Table of volume per atom and transverse speed of sound for crystals of two elements

This table holds calculated volume per atom and transverse speed of sound for 14 crystals of two elements. The method is rev-vdW-DF2, and the program is VASP.

| crystal | volume per atom (Å³) | transverse speed of sound (km/s) |
|---|---|---|
| TlI (CsCl type) | 37.1 | 1.14 |
| CdSe (NiAs type) | 23.5 | 1.33 |
| PbTe (rock salt) | 34.6 | 1.78 |
| HfTe2 (Pa-3) | 29.5 | 1.83 |
| PbSe (rock salt) | 29.4 | 1.88 |
| SnS (NiAs type) | 24.9 | 2.05 |
| PbS (rock salt) | 26.5 | 2.06 |
| InN (wurtzite) | 15.8 | 2.76 |
| ZnO (rock salt) | 10.0 | 3.14 |
| MgO (rock salt) | 9.4 | 6.01 |
| AlN (wurtzite) | 10.5 | 6.16 |
| SiC (wurtzite) | 10.5 | 7.64 |
| SiC (P6_3mc) | 10.4 | 7.67 |
| SiC (zinc blende) | 10.4 | 7.68 |

Crystals with a higher transverse speed of sound mostly have a smaller volume per atom. Compare PbSe and CdSe. The transverse speed of sound of PbSe is higher, 1.88 km/s against 1.33 km/s, but its volume per atom is larger: 29.4 Å³ against 23.5 Å³.

The same thing happens with SiC (wurtzite) and ZnO. The transverse speed of sound of SiC (wurtzite) is higher (7.64 km/s against 3.14 km/s), but its volume per atom, 10.5 Å³, is larger than that of ZnO, which is 10.0 Å³. PbS 2.06 km/s, PbSe 1.88 km/s, PbTe 1.78 km/s. Going down the group, the transverse speed of sound falls at each step. Mean transverse speed of sound: 7.66 km/s for the 3 crystals that contain carbon, 2.74 km/s for all others.